Shear modulus and bulk modulus of crystals of four elements

The table lists 13 crystals of four elements. For each one it gives the shear modulus and bulk modulus. All values were calculated with MACE-MPA-0+D3(BJ) in MACE 0.3.16.

| crystal | shear modulus (GPa) | bulk modulus (GPa) |
|---|---|---|
| Al2GaIn9Se12 (P31m) | 15.7 | 31.01 |
| Bi5SbTe2S7 (Cm) | 15.7 | 32.44 |
| Al2CuAgSe4 (I-4) | 18.3 | 64.63 |
| CuSiBiS (R3m) | 20.8 | 64.24 |
| ZrSi4GeO12 (C2) | 21.1 | 34.13 |
| NaLiCr2F8 (Immm) | 25.0 | 49.47 |
| Al2GaBSb4 (Pm) | 27.0 | 67.79 |
| ZrHfTi6O16 (P1) | 46.0 | 164.02 |
| Li2AlGaO4 (Pc) | 54.2 | 95.68 |
| LaAlSi2O7 (C2) | 71.5 | 144.96 |
| LuTaSi2O8 (I-4) | 107.4 | 230.25 |
| Al5Ga3In2N10 (Pm) | 135.0 | 230.94 |
| Si2GeSnO8 (Cmm2) | 149.2 | 243.90 |

Of all crystals in the table, Si2GeSnO8 has the highest bulk modulus (243.90 GPa). Al2GaIn9Se12 has the lowest bulk modulus (31.01 GPa). Compare the bulk modulus and shear modulus columns. Mostly, where the bulk modulus is higher, the shear modulus is higher too. Not all crystals follow it. Al2CuAgSe4 has a higher bulk modulus than ZrSi4GeO12, 64.63 GPa versus 34.13 GPa. Its shear modulus, however, is lower: 18.3 GPa versus 21.1 GPa.